Computed surface energy and mean nearest-neighbour distance for films with (10-11) faces

Table 1 lists the surface energy and mean nearest-neighbour distance of 15 films with (10-11) faces. I calculated all values with PBEsol in VASP 6.6.1.

| crystal | crystal structure | film | surface energy (J/m²) | mean nearest-neighbour distance (Å) |
|---|---|---|---|---|
| BaCd2Sb2(10-11) | P-3m1 | 3.7 Å | 0.40 | 2.93 |
| PdIr(10-11) | R-3m | 7.1 Å | 2.34 | 2.63 |
| Hf2SeN2(10-11) | P-3m1 | 11.2 Å | 2.18 | 2.20 |
| BeF2(10-11) | P6_222 | 6.6 Å | 0.61 | 1.51 |
| GeS2(10-11) | P3_221 | 8.0 Å | 0.46 | 2.20 |
| Ni(10-11) | hcp | 3.7 Å | 2.40 | 2.36 |
| Hf3Sb2S3(10-11) | P-62m | 10.0 Å | 0.62 | 2.58 |
| PdRh(10-11) | R-3m | 7.0 Å | 2.19 | 2.62 |
| Sn4As3(10-11) | R-3m | 3.5 Å | 0.65 | 2.67 |
| Mg3Cd(10-11) | P6_3/mmc | 7.4 Å | 0.83 | 2.98 |
| CaZn2Sb2(10-11) | P-3m1 | 13.6 Å | 0.37 | 2.73 |
| Al2O3(10-11) | R-3c | 5.9 Å | 1.35 | 1.82 |
| Ag(10-11) | R-3m | 4.9 Å | 1.02 | 2.80 |
| Y(10-11) | hcp | 13.6 Å | 1.08 | 3.41 |
| Cu3Pt2(10-11) | R-3m | 9.2 Å | 2.05 | 2.50 |

The mean nearest-neighbour distance and the surface energy show no consistent relation across these crystals. In this set, the mean nearest-neighbour distance is largest for Y(10-11) and smallest for BeF2(10-11), at 3.41 Å and 1.51 Å respectively.